# Crystals of space group R-3c: calculated formation energies

For this exercise we took 11 crystals of space group R-3c and calculated their formation energies with PBEsol, using SIESTA. The results are in the table. The mean atomic mass in the table was not a result of the calculations. It followed directly from the chemical formula.

\begin{tabular}{lrr}
\hline
crystal & mean atomic mass (u) & formation energy (eV/atom) \\
\hline
Sc2O3 & 28 & -3.7371 \\
YScO3 & 36 & -3.5518 \\
ScTiO3 & 28 & -3.3275 \\
NaMoO3 & 33 & -2.1555 \\
TaAgO3 & 67 & -2.1125 \\
Ga2O3 & 37 & -1.9314 \\
Ag2F3 & 55 & -1.0821 \\
Ag2Cl3 & 64 & -0.4965 \\
Ag2Br3 & 91 & -0.4470 \\
Ag2I3 & 119 & -0.3763 \\
LaWAs3 & 110 & -0.3489 \\
\hline
\end{tabular}

Of all the crystals, LaWAs3 had the highest formation energy (-0.3489 eV/atom), while Sc2O3 had the lowest (-3.7371 eV/atom). Next we compared the formation energy with the mean atomic mass. Crystals with a higher formation energy mostly had a higher mean atomic mass as well, though not in every case.

The trend did not hold for every pair. Ag2F3 had the higher formation energy (-1.0821 eV/atom against -2.1125 eV/atom), yet its mean atomic mass (55 u) was lower than that of TaAgO3 (67 u). The mean formation energy was -3.5388 eV/atom for the 3 crystals that contain scandium and -1.1188 eV/atom for all the others. For the series Ag2F3 -1.0821 eV/atom, Ag2Cl3 -0.4965 eV/atom, Ag2Br3 -0.4470 eV/atom, Ag2I3 -0.3763 eV/atom, we replaced one element by the next one down its group. The formation energy went up at every step.